Calculations with PBEsol, carried out in VASP 6.6.1, provided the basal-plane product of resistivity and mean free path, linear thermal expansion coefficient at 300 K and basal-plane Drude plasma energy of the 12 crystals that contain aluminium given in the table.

| crystal | basal-plane product of resistivity and mean free path (×10⁻¹⁶ Ω m²) | linear thermal expansion at 300 K (×10⁻⁶/K) | basal-plane Drude plasma energy (eV) |
|---|---|---|---|
| Al3Ag (I4/mmm) | 6.5 | 22 | 10.3 |
| AlAg (I4_1/amd) | 8.1 | 20 | 8.3 |
| Al3Ag (P-6m2) | 7.8 | 19 | 8.7 |
| AlAg (WC type) | 12.8 | 18 | 6.7 |
| Al2PN (R-3m) | 11.2 | 16 | 6.3 |
| SrAl4 (I4/mmm) | 16.2 | 15 | 5.0 |
| ScAl (CsCl type) | 20.0 | 13 | 3.5 |
| Al3Cu2Ru (P4/mmm) | 13.2 | 12 | 6.0 |
| Al3Ni2 (P-3m1) | 11.5 | 10 | 5.8 |
| AlRh (NiAs type) | 8.8 | 10 | 5.9 |
| Al3Ru2 (I4/mmm) | 13.6 | 8 | 4.8 |
| Al2Mo (P4/mmm) | 15.0 | 4 | 4.0 |

Where the basal-plane Drude plasma energy is higher, the linear thermal expansion coefficient at 300 K is mostly larger too. This trend is not followed by Al3Ni2 and ScAl. For Al3Ni2, the basal-plane Drude plasma energy is 5.8 eV and the linear thermal expansion coefficient at 300 K is 10 ×10⁻⁶/K, while for ScAl they are 3.5 eV and 13 ×10⁻⁶/K. Thus the basal-plane Drude plasma energy of Al3Ni2 is higher, but its linear thermal expansion coefficient at 300 K is smaller. A further exception is found for Al3Cu2Ru and SrAl4: Al3Cu2Ru has the higher basal-plane Drude plasma energy of the two (6.0 eV against 5.0 eV), yet its linear thermal expansion coefficient at 300 K (12 ×10⁻⁶/K) is smaller than that of SrAl4 (15 ×10⁻⁶/K). The linear thermal expansion coefficient at 300 K ranges from 4 ×10⁻⁶/K for Al2Mo to 22 ×10⁻⁶/K for Al3Ag (I4/mmm). The 4 crystals that contain silver have a mean linear thermal expansion coefficient at 300 K of 20 ×10⁻⁶/K, whereas the mean for the remaining crystals is 11 ×10⁻⁶/K.